The table brings together 19 films with (100) faces and their ionisation energy and surface energy, every figure the result of a calculation with PBEsol, run in Quantum ESPRESSO 7.5.

| crystal | crystal structure | film | ionisation energy (eV) | surface energy (J/m²) |
|---|---|---|---|---|
| GaInSe2(100) | Pmn2_1 | 4.0 Å | 5.461 | 0.18 |
| Ga2PN(100) | Pmn2_1 | 3.5 Å | 5.667 | 0.52 |
| MgZn3Hg2O6(100) | C2 | 15.2 Å | 5.837 | 0.59 |
| Ga3As2P(100) | Imm2 | 3.9 Å | 5.335 | 0.60 |
| Al2Ga3As5(100) | I-4m2 | 4.0 Å | 5.422 | 0.61 |
| Al2O3(100) | C2/m | 17.3 Å | 6.867 | 0.76 |
| Ga2AsP(100) | P-4m2 | 17.7 Å | 5.026 | 0.78 |
| TiO2(100) | rutile | 11.5 Å | 7.643 | 0.85 |
| WO3(100) | P4/ncc | 13.2 Å | 8.620 | 0.94 |
| YNbO4(100) | P2_1 | 10.2 Å | 6.828 | 1.04 |
| YTaO4(100) | P2_1 | 5.1 Å | 6.767 | 1.16 |
| Sc2O3(100) | C2/m | 10.8 Å | 5.911 | 1.21 |
| SnO2(100) | P4_2/mnm | 11.9 Å | 8.043 | 1.28 |
| GaInN2(100) | Pmn2_1 | 8.4 Å | 5.517 | 1.45 |
| TaAlO4(100) | C2/m | 17.4 Å | 7.625 | 1.56 |
| Al4GaP5(100) | I-4 | 13.0 Å | 5.557 | 1.56 |
| Si3GeC2(100) | Imm2 | 7.8 Å | 5.168 | 1.66 |
| ZrSiSe(100) | P4/nmm | 7.2 Å | 4.702 | 1.68 |
| Ga2InN3(100) | Cmc2_1 | 14.9 Å | 6.111 | 1.75 |

The ionisation energy spans the range from 4.702 eV for ZrSiSe(100) to 8.620 eV for WO3(100). Plotting the surface energy against the ionisation energy for these crystals would give a scatter with no clear trend. Al2Ga3As5(100) (5.422 eV) and GaInN2(100) (5.517 eV) are a near match in ionisation energy. In surface energy, however, they stand well apart, at 0.61 J/m² and 1.45 J/m².